The table below lists the substitution energy, distance to the site's neighbours and change in volume per atom of 15 tellurium-doped crystals. All values were calculated with PET-OMat-S in UPET.

```
crystal,crystal structure,defect,substitution energy (eV),mean distance to neighbours (Å),change in volume (%)
SiC,zinc blende,"Te-doped, cell of 32 atoms",5.6,2.10,2.3
B2AsN,P-4m2,"Te-doped, cell of 32 atoms",3.2,2.15,2.6
CdCu2GeS4,Pmn2_1,"Te-doped, cell of 32 atoms",0.8,2.62,2.4
AlGa5As3P3,Pm,"Te-doped, cell of 24 atoms",0.6,2.68,2.6
MgHgSe2,R3m,"Te-doped, cell of 28 atoms",0.6,2.81,1.6
AlAs,zinc blende,"Te-doped, cell of 32 atoms",0.5,2.71,1.6
AlGa2As2P,P3m1,"Te-doped, cell of 24 atoms",0.5,2.70,2.6
GeSe2,I-42d,"Te-doped, cell of 48 atoms",0.4,2.60,0.9
Cd4Hg2Se5S,P3m1,"Te-doped, cell of 36 atoms",0.3,2.83,1.1
GaAs,zinc blende,"Te-doped, cell of 32 atoms",0.3,2.73,2.2
SrCuO2,P4/mmm,"Te-doped, cell of 32 atoms",0.0,2.06,3.1
Al2Ga2SbAs3,Pmm2,"Te-doped, cell of 32 atoms",-0.3,2.74,0.4
Al4SbAs2P,R3m,"Te-doped, cell of 32 atoms",-0.4,2.70,-0.1
MgCuBi,half-Heusler,"Te-doped, cell of 24 atoms",-0.4,2.78,-0.1
In4SbAsP2,Cm,"Te-doped, cell of 32 atoms",-0.5,2.92,0.4
```

For the rest of the table the mean change in volume per atom was 1.9 %, whereas for the 3 crystals that contain antimony it was 0.2 %. In most cases, a higher substitution energy was accompanied by a larger change in volume per atom. An exception to this tendency was Te-doped MgHgSe2: its substitution energy was higher than that of Te-doped SrCuO2 (0.6 eV against 0.0 eV), yet its change in volume per atom was smaller (1.6 % against 3.1 %).